**Density and mean nearest-neighbour distance of crystals that contain oxygen**

This table covers 20 crystals that contain oxygen. The columns give density and mean nearest-neighbour distance, calculated with MACE-MPA-0 using MACE 0.3.16.

```
crystal,density (g/cm³),mean nearest-neighbour distance (Å)
HfTi3O8 (P3m1),2.367,1.83
TiNbO4 (Pmma),3.061,1.91
Al2O3 (Pnma),4.027,1.89
Li2Ti3NbO8 (R-3m),4.056,2.01
Ca3WO6 (P2_1/c),4.966,2.07
BiSbAs2O10 (P-1),5.160,1.80
LiGaInCuO4 (P3m1),5.172,1.90
MgRuO3 (R-3),5.309,2.02
YFeO3 (R-3c),5.414,2.07
ZnCdSi2O6 (Cm),5.470,1.85
Ba2LaCu3O6 (P4/mmm),6.101,2.13
Ba2VSiO6 (P4/mmm),6.183,2.07
Sr2HfTiO6 (Fm-3m),6.263,2.16
Ba2SrIrO6 (Fm-3m),6.633,2.22
ZrAl2PbO6 (I-42m),6.908,2.03
InCdCuO3 (P3m1),7.277,2.21
BaHfIn2O6 (P4/mmm),7.523,2.22
SrCaIr3O8 (R3m),7.627,2.08
CdPbO3 (R-3c),8.138,2.13
Pb2O3 (P2_1/c),9.365,2.22
```

On the whole, the mean nearest-neighbour distance follows the density upward. ZnCdSi2O6 and Ca3WO6 go against the tendency. The density is higher for ZnCdSi2O6, at 5.470 g/cm³ against 4.966 g/cm³. Its mean nearest-neighbour distance is still smaller, at 1.85 Å against 2.07 Å. Of all entries, Pb2O3 has the highest density (9.365 g/cm³). HfTi3O8 has the lowest (2.367 g/cm³). The mean density is 8.137 g/cm³ among the 3 crystals that contain lead. It is 5.448 g/cm³ among the others.